## Change in volume per atom and gap between filled and empty levels of gold-doped crystals that contain oxygen

We ran r2SCAN calculations in VASP for 15 gold-doped crystals that contain oxygen. The table shows the resulting change in volume per atom and gap between filled and empty levels.

```
crystal,crystal structure,defect,change in volume (%),gap between filled and empty levels (eV)
BeTeO4,I-4,"Au-doped, cell of 30 atoms",7.78,0.88
AlCuO2,R-3m,"Au-doped, cell of 28 atoms",5.37,0.72
MgSiO3,C2/c,"Au-doped, cell of 40 atoms",4.36,0.88
MgO,rock salt,"Au-doped, cell of 32 atoms",3.83,0.86
NiCO3,R-3c,"Au-doped, cell of 40 atoms",3.81,0.00
TiZn2O4,P4_322,"Au-doped, cell of 28 atoms",2.68,0.20
ZnGeO3,R-3,"Au-doped, cell of 40 atoms",2.40,0.00
TiO2,I4_1/amd,"Au-doped, cell of 30 atoms",2.28,0.68
Mg2ZnO3,P-6m2,"Au-doped, cell of 48 atoms",1.62,0.83
MnGeO3,R-3,"Au-doped, cell of 40 atoms",1.21,0.00
PtO,P4_2/mmc,"Au-doped, cell of 32 atoms",1.09,0.00
SnO2,P4_2/mnm,"Au-doped, cell of 24 atoms",0.82,0.00
MgZnCdO3,P2_1/m,"Au-doped, cell of 24 atoms",0.32,0.00
AgSbO3,Fd-3m,"Au-doped, cell of 40 atoms",-0.03,0.53
WO3,P4/ncc,"Au-doped, cell of 32 atoms",-1.13,0.00
```

- Crystals with a larger change in volume per atom mostly have a larger gap between filled and empty levels as well.
- Compare Au-doped NiCO3 (change in volume per atom 3.81 %, gap between filled and empty levels 0.00 eV) with Au-doped AgSbO3 (change in volume per atom -0.03 %, gap between filled and empty levels 0.53 eV). Here the crystal with the larger change in volume per atom has the smaller gap between filled and empty levels.
- The change in volume per atom of Au-doped MgO (3.83 %) is close to that of Au-doped NiCO3 (3.81 %). The gap between filled and empty levels, however, is 0.86 eV for Au-doped MgO and 0.00 eV for Au-doped NiCO3.